The table lists the maximum shift of a host atom and outward shift of the neighbours of 14 point defects in crystals that contain nickel. All values were calculated with MEAM in LAMMPS.

```
crystal    crystal structure                                                             defect  max. shift of a host atom (Å)  mean outward shift of neighbours (Å)
NiCu7                  Fm-3m                                       Ni vacancy, cell of 31 atoms                          0.001                                  0.00
Ni                      R-3m                         Ni vacancy (site 1 of 2), cell of 26 atoms                          0.005                                  0.00
MnCo2Ni                 Pmm2  Ni-on-Co antisite (next to 6 Co, 4 Mn and 2 Ni), cell of 32 atoms                          0.010                                  0.00
MnFeCoNi5             P4/mmm        Co-on-Ni antisite (next to 4 Mn and 8 Ni), cell of 32 atoms                          0.011                                  0.00
MnCoNi6               P4/mmm                                       Mn vacancy, cell of 31 atoms                          0.031                                 -0.02
Ni3Pd             Cu3Au type                                Pd-on-Ni antisite, cell of 32 atoms                          0.035                                  0.03
NiPt                  P4/mmm                                       Ni vacancy, cell of 31 atoms                          0.039                                  0.00
TiAlNi6               P4/mmm                                Ti-on-Al antisite, cell of 32 atoms                          0.055                                  0.01
MnNi3             Cu3Au type                                       Ni vacancy, cell of 31 atoms                          0.056                                  0.00
Al3Co2Ni               P-3m1                                       Co vacancy, cell of 35 atoms                          0.089                                 -0.05
Fe3Co2Ni              P4/mmm                                       Ni vacancy, cell of 23 atoms                          0.092                                 -0.04
TiAlNi2              Heusler                                       Ni vacancy, cell of 31 atoms                          0.105                                 -0.04
Fe6Co5Ni                Pmmm                         Co vacancy (site 1 of 3), cell of 23 atoms                          0.125                                 -0.12
Al3Ni                   Cmmm               Al vacancy (next to 8 Al and 4 Ni), cell of 31 atoms                          1.336                                 -0.15
```

In most pairs of crystals, the one with the larger maximum shift of a host atom has the smaller outward shift of the neighbours. The Pd-on-Ni antisite in Ni3Pd and the Ni vacancy in NiCu7 go against this. Although the Pd-on-Ni antisite in Ni3Pd has the larger maximum shift of a host atom of the two (0.035 Å and 0.001 Å), its outward shift of the neighbours of 0.03 Å is larger than the 0.00 Å of the Ni vacancy in NiCu7.

Splitting the table helps here. The 4 crystals that contain aluminium have a mean maximum shift of a host atom of 0.396 Å, the others one of 0.041 Å. The maximum shift of a host atom ranges from 0.001 Å for the Ni vacancy in NiCu7 to 1.336 Å for the Al vacancy in Al3Ni.